Ionisation energy, surface energy, electron affinity and mean nearest-neighbour distance of films that contain nitrogen

The table lists the ionisation energy, surface energy, electron affinity and mean nearest-neighbour distance of 8 films that contain nitrogen, calculated with PBEsol in GPAW.

| crystal | crystal structure | film | ionisation energy (eV) | surface energy (J/m²) | electron affinity (eV) | mean nearest-neighbour distance (Å) |
|---|---|---|---|---|---|---|
| Sn3N4(0001) | P6_3/m | 8.6 Å | 5.797 | 1.7 | 5.75 | 2.0073 |
| ZnSiN2(11-20) | R3m | 4.6 Å | 5.612 | 1.6 | 4.54 | 1.7465 |
| InN(110) | zinc blende | 3.5 Å | 5.514 | 1.2 | 4.35 | 2.0461 |
| NaNO2(100) | Imm2 | 5.3 Å | 5.258 | 0.2 | 3.03 | 1.5473 |
| ScAlN2(110) | P4/mmm | 8.6 Å | 3.672 | 1.2 | 2.40 | 2.0674 |
| YScInN3(110) | I4mm | 4.7 Å | 3.606 | 1.0 | 2.98 | 2.2061 |
| Y4InN5(010) | Immm | 7.3 Å | 3.523 | 1.1 | 2.77 | 2.3420 |
| SrZn2N2(110) | P2/m | 10.2 Å | 3.264 | 0.2 | 3.25 | 2.0376 |

The electron affinity ranges from 2.40 eV for ScAlN2(110) to 5.75 eV for Sn3N4(0001). A higher ionisation energy mostly goes with a larger electron affinity. ScAlN2(110) has a higher ionisation energy than SrZn2N2(110) (3.672 eV against 3.264 eV). Its electron affinity, at 2.40 eV, is nevertheless smaller than the 3.25 eV of SrZn2N2(110).